Here the mean nearest-neighbour distance, band gap and formation energy of 9 crystals that contain lithium are shown. Each value was calculated in GPAW 26.7.0, with revPBE as the method.

```
crystal       structure  mean nearest-neighbour distance (Å)  band gap (eV)  formation energy (eV/atom)
Ba2NaLiPd2H6      P-3m1                                 2.07           1.33                      -0.373
Li2TaSbO6            R3                                 2.00           2.97                      -2.016
LiTaO3              R-3                                 1.99           4.44                      -2.521
LiInTe2           P-4m2                                 2.82           0.85                      -0.655
Li2Y2MgSn         P-6m2                                 2.98           0.00                      -0.262
Li2Ga          P6_3/mmc                                 2.70           0.00                      -0.189
LiPt5            P6/mmm                                 2.74           0.00                      -0.127
LiBeAs         P6_3/mmc                                 2.44           1.38                      -0.447
Li2TaPO6             R3                                 1.82           3.46                      -2.092
```

As a rule, crystals with a higher formation energy are seen to have a smaller band gap, although there are exceptions. The trend does not hold everywhere. Compared with LiInTe2, Ba2NaLiPd2H6 has a higher formation energy (-0.373 eV/atom against -0.655 eV/atom), but its band gap is larger (1.33 eV against 0.85 eV). The table can be split into the 3 crystals that contain tantalum and the rest. The mean formation energy is -2.210 eV/atom for the first group and -0.342 eV/atom for the second. A band gap from revPBE is usually smaller than the measured band gap of the same crystal.